For 11 films with (001) faces, the mean nearest-neighbour distance and surface energy given here were calculated with SevenNet-l3i5, using SevenNet.

| crystal | crystal structure | film | mean nearest-neighbour distance (Å) | surface energy (J/m²) |
|---|---|---|---|---|
| SiO2(001) | rutile | 8.1 Å | 1.7086 | 2.421 |
| SiGeO4(001) | P2_1/c | 7.0 Å | 1.7093 | 1.397 |
| NbAlO4(001) | C2/m | 12.4 Å | 1.8825 | 0.682 |
| ZrN(001) | rock salt | 4.6 Å | 2.1780 | 1.247 |
| HfN(001) | rock salt | 9.1 Å | 2.1892 | 1.329 |
| ZrTa2C3(001) | Immm | 9.6 Å | 2.1914 | 2.941 |
| MnFe6(001) | C2/m | 5.6 Å | 2.4282 | 2.276 |
| RuSi(001) | P2_13 | 4.7 Å | 2.4415 | 1.859 |
| TaW2(001) | Fmmm | 20.3 Å | 2.7132 | 2.886 |
| LaSi(001) | Pnma | 8.9 Å | 2.7476 | 0.827 |
| Sn(001) | I4_1/amd | 8.9 Å | 2.9920 | 0.315 |

For the crystals listed, the mean nearest-neighbour distance and the surface energy appear to be unrelated in any clear way. The surface energy ranges from 0.315 J/m² for Sn(001) to 2.941 J/m² for ZrTa2C3(001). ZrN(001) and ZrTa2C3(001) have nearly the same mean nearest-neighbour distance, 2.1780 Å and 2.1914 Å, but clearly different surface energies, 1.247 J/m² and 2.941 J/m².